**Effective hole mass and band gap of crystals that contain tellurium**

Below you'll find the effective hole mass and band gap of 13 crystals that contain tellurium. Everything was calculated in GPAW at the GLLB-SC level. For the structures, we started from ones relaxed with r2SCAN+rVV10. Just to be clear, the mean atomic mass comes from the formula, not from the calculations.

| crystal | structure | mean atomic mass (u) | hole mass (mₑ) | band gap (eV) |
|---|---|---|---|---|
| WTe2 | P6_3/mmc | 146.3 | 0.45 | 1.277 |
| GeBi3SbTe7 | P3m1 | 142.9 | 0.18 | 0.911 |
| ScGeBi3Te7 | P3m1 | 136.5 | 0.32 | 1.390 |
| ScGe2BiTe5 | P3m1 | 115.2 | 0.25 | 1.116 |
| WMoTeSe3 | Cm | 107.4 | 1.11 | 1.323 |
| ScGe2SbTe5 | P3m1 | 105.6 | 0.17 | 0.783 |
| Sn8Te5S3 | Cm | 105.2 | 0.46 | 0.950 |
| Sn4Te2SeS | Pm | 105.1 | 0.21 | 0.931 |
| Mo4Te5Se3 | Cm | 104.9 | 1.75 | 0.978 |
| Ge4Te3Se | Pmc2_1 | 94.0 | 0.16 | 0.783 |
| Ge4Te3S | Pm | 88.2 | 0.12 | 0.329 |
| Ge2TeSe | Pmc2_1 | 88.0 | 0.55 | 1.051 |
| Ge4Te2SeS | Pm | 82.1 | 0.24 | 0.815 |

In most cases, a crystal with a larger effective hole mass also has a larger band gap. It doesn't hold for Mo4Te5Se3 compared with ScGeBi3Te7. Its effective hole mass is larger (1.75 mₑ against 0.32 mₑ), yet its band gap, at 0.978 eV, is smaller than that of ScGeBi3Te7, at 1.390 eV.